## The net spin moment per atom and degree of spin polarisation near the Fermi level of crystals that contain oxygen

The table covers 10 crystals that contain oxygen. Its columns give the net spin moment per atom and degree of spin polarisation near the Fermi level, as calculated with PBEsol in VASP 6.6.1. All structures were first relaxed with PBE. The values were then calculated on these structures.

| crystal | structure | net moment per atom (μB) | degree of spin polarisation (%) |
|---|---|---|---|
| ZrRuPb2O6 | P4/mmm | 0.19 | 35 |
| Sr2ZrVO6 | P4/mmm | 0.10 | 100 |
| RbYV2O6 | P4/mmm | 0.18 | 55 |
| FeO | P4_2/mmc | 1.07 | 69 |
| Sr2TiRuO6 | I4/m | 0.20 | 94 |
| MgZn2CuO4 | P-42m | 0.12 | 100 |
| RbYCr2O6 | P4/mmm | 0.40 | 100 |
| BaCaMn2O6 | P4/mmm | 0.60 | 100 |
| TiRuPb2O6 | I4/m | 0.20 | 96 |
| ZnCuSn2O6 | R3 | 0.10 | 100 |

Knowing the net spin moment per atom of a crystal in this table says little about its degree of spin polarisation near the Fermi level.